### Calculated shear modulus and density of crystals of three elements

We calculated the shear modulus and density for 9 crystals of three elements and collected the results in the table below. The method was revPBE+D3, and the program was SIESTA.

```
crystal   structure  shear modulus (GPa)  density (g/cm³)
Sr2CaO3       P-3m1                   63            4.506
GaIn2Sb3      I-4m2                   23            5.433
MgSiN2        I-42d                  100            3.113
Cd3SeS2        Imm2                   12            5.052
Na9SbP2        Immm                   12            2.364
Al5BiP4         I-4                   43            3.468
GaIn2As3      I-4m2                   28            5.282
Zn2CdTe3     C222_1                   16            5.591
MgSiAs2       I-42d                   26            3.568
```

The density was highest for Zn2CdTe3 at 5.591 g/cm³ and lowest for Na9SbP2 at 2.364 g/cm³. In this set of crystals, the shear modulus told us little about the density. We saw no clear pattern between them.